Gap between filled and empty levels and maximum atomic spin moment of point defects in crystals that contain magnesium

In this section I turn to 7 point defects in crystals that contain magnesium. Their gap between filled and empty levels and maximum atomic spin moment, as listed below, come from calculations with HSE06 that I carried out in VASP. The geometries come from an earlier relaxation with PBE.

| crystal | crystal structure | defect | gap between filled and empty levels (eV) | max. spin moment of an atom (μB) |
|---|---|---|---|---|
| MgV2O6 | C2/m | V vacancy, cell of 26 atoms | 0.6 | 0.846 |
| Rb2Mg2BiSb | P4mm | Na-doped, cell of 24 atoms | 0.2 | 0.231 |
| MgTe | wurtzite | Br-doped, −0.5% biaxial strain in the (0001) plane, cell of 36 atoms | 0.0 | 0.021 |
| MgZnO2 | P3m1 | N-doped, cell of 32 atoms | 0.0 | 0.564 |
| MgO | P6_3/mmc | Mg vacancy, cell of 31 atoms | 0.5 | 0.459 |
| MgMnF4 | Cmmm | Mg-on-Mn antisite, cell of 24 atoms | 5.2 | 4.661 |
| Mg4GeSnO8 | P3m1 | Ag-doped, cell of 28 atoms | 0.0 | 0.453 |

By and large, gap between filled and empty levels and maximum atomic spin moment move in the same direction in this table. A counterexample: Na-doped Rb2Mg2BiSb (gap between filled and empty levels 0.2 eV, maximum atomic spin moment 0.231 μB) and N-doped MgZnO2 (gap between filled and empty levels 0.0 eV, maximum atomic spin moment 0.564 μB). The gap between filled and empty levels of Na-doped Rb2Mg2BiSb is larger, yet its maximum atomic spin moment is smaller.